# Density of states near the Fermi level and Fermi velocity in crystals of three elements

I calculated the density of states near the Fermi level and Fermi velocity of 13 crystals of three elements with LDA, using GPAW, and the table lists the results. The structures used here had been relaxed beforehand with PBEsol, not with the method of the calculations themselves. Unlike the other columns, the mean atomic mass comes from the formula and not from any calculation.

| crystal | mean atomic mass (u) | DOS within 0.2 eV of the Fermi level (states/eV per atom) | mean Fermi velocity (×10⁵ m/s) |
|---|---|---|---|
| Sn2NCl (P-4m2) | 72 | 0.305 | 4.147 |
| NbWC (P3m1) | 96 | 0.360 | 6.293 |
| In2CuSn (Pm) | 103 | 0.368 | 8.854 |
| SiGeSn2 (Fmm2) | 85 | 0.372 | 9.304 |
| Pd2SiGe (C222) | 78 | 0.383 | 5.457 |
| SiGeSn2 (C222) | 85 | 0.421 | 10.984 |
| Ni2CuSn (Heusler) | 75 | 0.524 | 6.420 |
| CoNiS2 (P-3m1) | 45 | 0.862 | 3.134 |
| GaFe2Au (Heusler) | 95 | 0.982 | 3.024 |
| FeCo2Pt (Pmm2) | 92 | 0.991 | 2.486 |
| FePdPt2 (I4/mmm) | 138 | 0.992 | 3.134 |
| TiCo2Ni (P4/mmm) | 56 | 1.138 | 2.194 |
| CoNi2Pt (Pmmm) | 93 | 1.255 | 2.555 |

On the whole, the Fermi velocity is lower where the density of states near the Fermi level is higher. The tendency does not hold for SiGeSn2 (C222) and Sn2NCl: with 0.421 states/eV per atom the density of states near the Fermi level of SiGeSn2 (C222) is higher than the 0.305 states/eV per atom of Sn2NCl, while the Fermi velocity of SiGeSn2 (C222), 10.984 ×10⁵ m/s, is higher than that of Sn2NCl, 4.147 ×10⁵ m/s. Taking only the 5 crystals that contain tin, I get a mean Fermi velocity of 7.942 ×10⁵ m/s. For the rest the mean is 3.535 ×10⁵ m/s. No crystal here exceeds the Fermi velocity of SiGeSn2 (C222), which is 10.984 ×10⁵ m/s, and none falls below that of TiCo2Ni, which is 2.194 ×10⁵ m/s.